Listed here are 10 point defects in crystals that contain copper with their density of states near the Fermi level and distance to the site's neighbours. These are calculated values, obtained with r2SCAN in the unnamed plane-wave code, not measurements.

| crystal | crystal structure | defect | DOS within 0.4 eV of the Fermi level (states/eV per atom) | mean distance to neighbours (Å) |
|---|---|---|---|---|
| LaCuO3 | R-3c | Cl-doped, cell of 40 atoms | 0.3 | 2.1676 |
| Cu3AsSe4 | I-42m | Te-doped, cell of 32 atoms | 0.4 | 2.5535 |
| Al3NiCuPt | R3m | Zn-doped, cell of 24 atoms | 0.5 | 2.6934 |
| Al3Cu | C2/m | 5.56% Ga | 0.3 | 2.7836 |
| Al2Cu | I4/mcm | 6.25% Ni | 0.3 | 2.8565 |
| Ni3Cu3Sn2 | Pmm2 | Ag-doped, cell of 32 atoms | 0.5 | 2.7331 |
| Al4CuIr | R-3m | Fe-doped, cell of 24 atoms | 0.4 | 2.4325 |
| AlCuPt2 | P4/mmm | Au-doped, cell of 32 atoms | 0.2 | 2.7650 |
| CuAsS | Pnma | 25% P | 0.1 | 2.3034 |
| MgCu2O3 | Pmmn | As-doped, cell of 48 atoms | 0.4 | 2.3222 |

Among these crystals the distance to the site's neighbours is largest for Al2Cu with 6.25% Ni and smallest for Cl-doped LaCuO3, with values of 2.8565 Å and 2.1676 Å. No clear connection between the distance to the site's neighbours and the density of states near the Fermi level can be seen in these data. Although the distance to the site's neighbours of CuAsS with 25% P (2.3034 Å) is close to that of As-doped MgCu2O3 (2.3222 Å), their densities of states near the Fermi level are well apart, at 0.1 states/eV per atom and 0.4 states/eV per atom. A mean distance to the site's neighbours of 2.7062 Å is found for the 5 crystals that contain aluminium, against 2.4160 Å for all other crystals in the table.